# Computed substitution energy, density of states near the Fermi level, change in volume per atom and distance to the site's neighbours across indium-doped crystals

Using the unnamed code with LDA, we calculated the substitution energy, density of states near the Fermi level, change in volume per atom and distance to the site's neighbours of 11 indium-doped crystals. The results are tabulated here.

| crystal | crystal structure | defect | substitution energy (eV) | DOS within 0.4 eV of the Fermi level (states/eV per atom) | change in volume (%) | mean distance to neighbours (Å) |
|---|---|---|---|---|---|---|
| MgSc4Al2Cd | R-3m | In-doped, cell of 32 atoms | -0.81 | 0.683 | -0.03 | 2.951 |
| Si3Ge3Sn2C2 | R3m | In-doped, cell of 30 atoms | -0.28 | 0.158 | -0.05 | 2.270 |
| Ti2Ag | I4/mmm | In-doped, cell of 27 atoms | -0.29 | 0.830 | 0.87 | 2.886 |
| RuSi | CsCl type | In-doped, cell of 32 atoms | 2.08 | 0.160 | 1.79 | 2.610 |
| Pt2SiGe | Pmc2_1 | In-doped, cell of 32 atoms | 0.04 | 0.242 | 1.06 | 2.729 |
| CdPbTe2 | R-3m | In-doped, cell of 28 atoms | 0.11 | 0.192 | -1.06 | 3.084 |
| MoN | P6_3mc | In-doped, cell of 32 atoms | 4.06 | 0.403 | 1.67 | 2.277 |
| BaSrNb2O6 | Fm-3m | In-doped, cell of 30 atoms | 3.19 | 0.191 | 1.42 | 2.088 |
| Ti2Ga | P6_3/mmc | In-doped, cell of 36 atoms | 1.01 | 1.038 | 1.28 | 2.824 |
| VZn3 | Cu3Au type | In-doped, cell of 32 atoms | 0.40 | 0.452 | 1.78 | 2.701 |
| Co3Pd | Pmm2 | In-doped, cell of 32 atoms | 0.40 | 0.976 | 1.06 | 2.578 |

With 4.06 eV, the substitution energy of In-doped MoN is the highest in the set. At the other end, In-doped MgSc4Al2Cd has -0.81 eV. Where the substitution energy is higher, the change in volume per atom is usually larger too. Compared with In-doped Ti2Ag, In-doped CdPbTe2 has a higher substitution energy (0.11 eV versus -0.29 eV) and yet a smaller change in volume per atom (-1.06 % versus 0.87 %). The trend is also broken by In-doped MoN, whose substitution energy (4.06 eV) is higher than that of In-doped RuSi (2.08 eV) but whose change in volume per atom (1.67 %) is smaller than the 1.79 % found for In-doped RuSi.

Here the defects carry no charge, and their energies assume atoms are exchanged with the pure elements.